# Surface energy and mean nearest-neighbour distance of films with (001) faces that contain silver

The table lists the surface energy and mean nearest-neighbour distance of 10 films with (001) faces that contain silver, calculated with PET-MAD-S 1.6 in UPET.

| crystal | crystal structure | film | surface energy (J/m²) | mean nearest-neighbour distance (Å) |
|---|---|---|---|---|
| Zr2Ag(001) | I4/mmm | 17.9 Å | 2.535 | 2.994 |
| TaAg(001) | P4/nmm | 6.0 Å | 4.574 | 2.812 |
| Ag2Te(001) | P2_1/c | 11.4 Å | 0.403 | 2.780 |
| LiAg(001) | I4_1/amd | 4.5 Å | 0.737 | 2.773 |
| Ag2Pd(001) | Immm | 4.3 Å | 1.200 | 2.770 |
| Li2AgSn2(001) | I4_1/amd | 9.9 Å | 1.107 | 2.757 |
| AgCl(001) | rock salt | 21.8 Å | 0.198 | 2.739 |
| Ag2Pt3(001) | C2/m | 4.5 Å | 1.345 | 2.724 |
| Ag2Se(001) | P2_12_12_1 | 3.8 Å | 0.349 | 2.587 |
| Cs2AgF4(001) | I4/mmm | 14.8 Å | 0.144 | 2.437 |

Crystals with a higher surface energy mostly have a larger mean nearest-neighbour distance as well. Compare Ag2Pt3(001) with Ag2Te(001): Ag2Pt3(001) has the higher surface energy (1.345 J/m² versus 0.403 J/m²) but the smaller mean nearest-neighbour distance (2.724 Å versus 2.780 Å).